**Crystals of space group Amm2 that contain oxygen: band gaps**

This table gathers calculated band gaps for 16 crystals of space group Amm2 that contain oxygen. The calculations were done in SIESTA 5.4.2 with PBEsol. Before these calculations, the structures were relaxed with a different method, PBE. The column with the mean atomic mass needs no calculation, since the formula fixes it.

| crystal | band gap (eV) | mean atomic mass (u) |
|---|---|---|
| ScPb2BiO6 | 0.0 | 76.43 |
| Ba2LaTaO6 | 2.6 | 69.05 |
| ZrTiPb2O6 | 2.2 | 64.95 |
| ScNb2AlPb4O12 | 2.3 | 63.93 |
| NaLaHf2O6 | 3.6 | 61.49 |
| RbLaZrHfO6 | 3.1 | 59.01 |
| KScHf2O6 | 3.3 | 53.70 |
| BaSrCu2O4 | 0.0 | 52.00 |
| RbLaZr2O6 | 3.1 | 50.28 |
| Mg2ZnHgO4 | 0.7 | 47.32 |
| NaLaRu2O6 | 0.0 | 46.00 |
| KLaZr2O6 | 3.1 | 45.64 |
| TiWO5 | 0.0 | 44.53 |
| KZr2AlO6 | 3.2 | 34.45 |
| Mg2ZnGeO4 | 1.3 | 31.33 |
| Mg2ZnCuO4 | 0.0 | 30.19 |

The band gap does not follow the mean atomic mass in any obvious direction for this set. If we split the table, the 3 crystals that contain hafnium come to a mean band gap of 3.3 eV, compared with 1.4 eV for the others.